We calculated the substitution energy, change in volume per atom and density of states near the Fermi level of 6 point defects in crystals that contain nickel. The method was r2SCAN+SOC, and the program was the unnamed code. The results are in the table.

| crystal | crystal structure | defect | substitution energy (eV) | change in volume (%) | DOS within 0.4 eV of the Fermi level (states/eV per atom) |
|---|---|---|---|---|---|
| InNi | CsCl type | Al-doped, cell of 32 atoms | −0.77 | −1.234 | 0.459 |
| InNi3Sn2 | P6/mmm | Pb-doped, cell of 36 atoms | 0.83 | 0.485 | 0.432 |
| In2Ni3Se2 | R-3m | N-doped, cell of 28 atoms | 1.54 | −2.687 | 0.447 |
| LiNi2P2 | I4/mmm | Al-doped, cell of 25 atoms | 1.77 | 0.376 | 0.453 |
| Al3Ni2 | P-3m1 | Pb-doped, cell of 30 atoms | 1.84 | 2.321 | 0.257 |
| NiSi | P2_13 | C-doped, cell of 32 atoms | 3.61 | −1.206 | 0.292 |

The highest density of states near the Fermi level belonged to Al-doped InNi. It came to 0.459 states/eV per atom. The lowest belonged to Pb-doped Al3Ni2, at 0.257 states/eV per atom. A higher density of states near the Fermi level generally went with a lower substitution energy. This was a tendency, not a strict rule. Al-doped LiNi2P2 went against this. Its density of states near the Fermi level was higher than that of Pb-doped InNi3Sn2 (0.453 states/eV per atom against 0.432 states/eV per atom). Yet its substitution energy was higher: 1.77 eV against 0.83 eV. The mean density of states near the Fermi level was 0.446 states/eV per atom for the 3 crystals that contain indium. It was 0.334 states/eV per atom for all other crystals. By density of states near the Fermi level, Al-doped InNi and Al-doped LiNi2P2 were almost twins, with 0.459 states/eV per atom and 0.453 states/eV per atom. By substitution energy they were not, with −0.77 eV and 1.77 eV. Neutral defects were used. Each energy counted atoms as exchanged with the pure elements.